## Calculated density and maximum atomic spin moment for crystals that contain platinum

This page collects calculated density and maximum atomic spin moment for 17 crystals that contain platinum. The calculations used PBEsol in VASP 6.6.1.

```
crystal,structure,density (g/cm³),max. spin moment of an atom (μB)
Nb5VPt2,P-4m2,11.5,0.376
Co2PdPt3Si3,Amm2,12.3,1.024
VPt,CsCl type,14.0,1.514
Co8Pt,I4/mmm,11.2,1.659
Co3Ni3Pt,R3m,11.5,1.694
Co3PtRh,R3m,12.9,1.763
Al2CoPt,P3m1,9.2,1.850
CoNi3Pt2,Cm,14.2,1.865
CoPt,NiAs type,16.1,1.878
CoNi6Pt,R-3m,11.3,1.906
Nb2FePt3,R-3m,14.9,2.291
Fe3Co4Pt,Cmmm,10.8,2.735
Fe2CoNi8Pt,Amm2,10.5,2.779
Fe2Ni5Pt,Pmmm,11.0,2.899
Fe3Ni5Pt4,Pmmm,13.9,2.995
MnFeCo3Pt3,R-3m,14.2,3.027
MnFe2Pd4Pt5,Pmm2,15.2,3.720
```

Of all entries, MnFe2Pd4Pt5 has the largest maximum atomic spin moment, 3.720 μB. Nb5VPt2 has the smallest one, 0.376 μB. The table shows no clear link between density and maximum atomic spin moment. VPt and MnFeCo3Pt3 have nearly the same density, 14.0 g/cm³ and 14.2 g/cm³. Their maximum atomic spin moment differs clearly: 1.514 μB against 3.027 μB.